### Values of maximum zone-centre phonon frequency without LO shift and Debye temperature for crystals of space group C2

Calculated maximum zone-centre phonon frequency without LO shift and Debye temperature are given here for 12 crystals of space group C2. The method is MACE-MPA-0, and the program is MACE. The mean atomic mass is taken from the formula, not from the calculations.

| crystal | max. phonon at Γ, no LO shift (cm⁻¹) | mean atomic mass (u) | elastic Debye temperature (K) |
|---|---|---|---|
| CoPd5C2 | 442.16 | 76.9 | 265.06 |
| NiCu4Sn | 232.15 | 71.9 | 297.55 |
| LaLuTa2O8 | 785.39 | 67.0 | 377.12 |
| Al8Sb4As3P | 365.53 | 59.9 | 315.76 |
| LaYTa2O8 | 773.98 | 59.8 | 402.52 |
| TaNb7C4N4 | 559.05 | 58.5 | 530.18 |
| LaTa2AlO8 | 793.98 | 54.6 | 391.10 |
| CdGe2SnO7 | 831.54 | 44.4 | 388.77 |
| CoNi3B2 | 500.71 | 42.8 | 574.31 |
| Si2GeO6 | 1083.98 | 25.0 | 485.05 |
| Li4VSbO6 | 584.40 | 24.7 | 524.47 |
| GeC3O8 | 1145.57 | 19.7 | 678.03 |

Of the crystals in the table, GeC3O8 has the highest maximum zone-centre phonon frequency without LO shift, at 1145.57 cm⁻¹. The lowest maximum zone-centre phonon frequency without LO shift belongs to NiCu4Sn, at 232.15 cm⁻¹. In most pairs of crystals, the one with the higher mean atomic mass has the lower maximum zone-centre phonon frequency without LO shift.

Compare LaLuTa2O8 with CoNi3B2. The mean atomic mass of LaLuTa2O8 is higher: 67.0 u against 42.8 u. The maximum zone-centre phonon frequency without LO shift of LaLuTa2O8 is higher: 785.39 cm⁻¹ against 500.71 cm⁻¹. Split the table by whether the crystals contain germanium. The 3 that do have a mean maximum zone-centre phonon frequency without LO shift of 1020.36 cm⁻¹. The others have a mean of 559.71 cm⁻¹.